## Density and maximum atomic spin moment for a set of crystals of space group F-43m

The following table collects the calculated density and maximum atomic spin moment of 10 crystals of space group F-43m. The calculations were carried out in VASP at the r2SCAN level. No calculation enters the mean atomic mass, which is given by the formula of each crystal.

| crystal | density (g/cm³) | mean atomic mass (u) | max. spin moment of an atom (μB) |
|---|---|---|---|
| VInAgF6 | 4.19 | 43.07 | 1.04 |
| Sc4MnZnSe8 | 4.56 | 66.57 | 4.38 |
| AlMo4S8 | 4.74 | 51.33 | 0.23 |
| CaLaTiFeO6 | 5.33 | 37.87 | 4.10 |
| SrLaTiFeO6 | 5.88 | 42.62 | 4.10 |
| V4GaTe8 | 6.20 | 99.56 | 1.97 |
| BaLaTiFeO6 | 6.35 | 47.59 | 4.09 |
| TiNbCo4 | 8.25 | 62.75 | 1.45 |
| MnNiRhSn | 9.47 | 83.81 | 3.97 |
| Fe2PtSn | 11.75 | 106.37 | 3.10 |

The mean atomic mass gives no reliable indication of the maximum atomic spin moment in this set. With respect to the maximum atomic spin moment, the extremes are Sc4MnZnSe8 at 4.38 μB and AlMo4S8 at 0.23 μB. With almost equal mean atomic mass, at 43.07 u for VInAgF6 and 42.62 u for SrLaTiFeO6, the two crystals differ distinctly in maximum atomic spin moment, at 1.04 μB and 4.10 μB respectively. The mean maximum atomic spin moment is 4.10 μB over the 3 crystals that contain lanthanum and 2.31 μB over the remaining ones.